Computed formation energy and volume per atom for crystals of space group C2/m that contain platinum

The table lists the formation energy and volume per atom of 17 crystals of space group C2/m that contain platinum, calculated with PBE in the unnamed code.

```
crystal        formation energy (eV/atom)  volume per atom (Å³)
In2PdPt                             −0.32                  18.8
LuZrPt4                             −0.94                  18.3
Al4Pt3                              −0.76                  17.8
Al4PtIr2                            −0.58                  17.6
VCrPt4                              −0.38                  14.6
Fe3Pt2                              −0.10                  13.7
Co4PtSi10                           −0.47                  13.4
Ni3Pt2                              −0.07                  13.0
Al3CoNiPt                           −0.70                  12.9
MnFe2CoNi2Pt2                       −0.12                  12.8
Fe2NiPt                             −0.08                  12.8
Fe2CoNi3Pt2                         −0.12                  12.6
CoNi2Pt                             −0.04                  12.3
Ni12PdPt2                            0.04                  12.1
Ni12Pd2Pt                            0.05                  12.0
Li2PdPt2SN8                          0.75                  11.0
Fe4NiPtB6                           −0.25                   8.4
```

A larger volume per atom mostly goes with a lower formation energy, though not in every case. Compared with Fe4NiPtB6, Ni3Pt2 has a larger volume per atom (13.0 Å³ versus 8.4 Å³) and yet a higher formation energy (−0.07 eV/atom versus −0.25 eV/atom).

The comparison of In2PdPt with Al3CoNiPt also runs against the tendency. In2PdPt has a larger volume per atom, 18.8 Å³ compared with 12.9 Å³, while its formation energy, −0.32 eV/atom, is higher than that of Al3CoNiPt, −0.70 eV/atom. Values of formation energy range from −0.94 eV/atom for LuZrPt4 to 0.75 eV/atom for Li2PdPt2SN8. For the 3 crystals that contain aluminium, the mean formation energy comes to −0.68 eV/atom. The other crystals average −0.15 eV/atom.